# Band gap and mean nearest-neighbour distance in a set of sheets that contain gallium

For 11 sheets that contain gallium, the table lists the band gap and mean nearest-neighbour distance as computed with r2SCAN. I ran all calculations in the unnamed code.

| crystal | band gap (eV) | mean nearest-neighbour distance (Å) |
|---|---|---|
| GaSbTe2Se | 0.00 | 2.8184 |
| GaIn3Te4 | 1.66 | 2.7350 |
| Ga3InTe4 | 1.70 | 2.6014 |
| Ga2In2TeSe3 | 1.79 | 2.5824 |
| GaTe | 1.79 | 2.5533 |
| Al2GaIn3Se6 | 2.23 | 2.5468 |
| Ga3InTe2SeS | 1.59 | 2.5043 |
| Ga4Te2SeS | 1.79 | 2.4642 |
| GaIn3S4 | 2.19 | 2.4492 |
| Ga4TeSeS2 | 1.96 | 2.3979 |
| Ga3InS4 | 2.59 | 2.3555 |

GaSbTe2Se shows the largest mean nearest-neighbour distance in the table, 2.8184 Å, while Ga3InS4 shows the smallest, 2.3555 Å. In general, the band gap is smaller where the mean nearest-neighbour distance is larger, although the trend is not strict. An exception is found for Ga2In2TeSe3 and Ga3InTe2SeS: the mean nearest-neighbour distance of Ga2In2TeSe3 is larger (2.5824 Å against 2.5043 Å), yet its band gap is larger (1.79 eV against 1.59 eV). I find another exception in Al2GaIn3Se6 and Ga4Te2SeS. With 2.5468 Å against 2.4642 Å, Al2GaIn3Se6 has the larger mean nearest-neighbour distance, but its band gap is larger than that of Ga4Te2SeS, at 2.23 eV compared with 1.79 eV.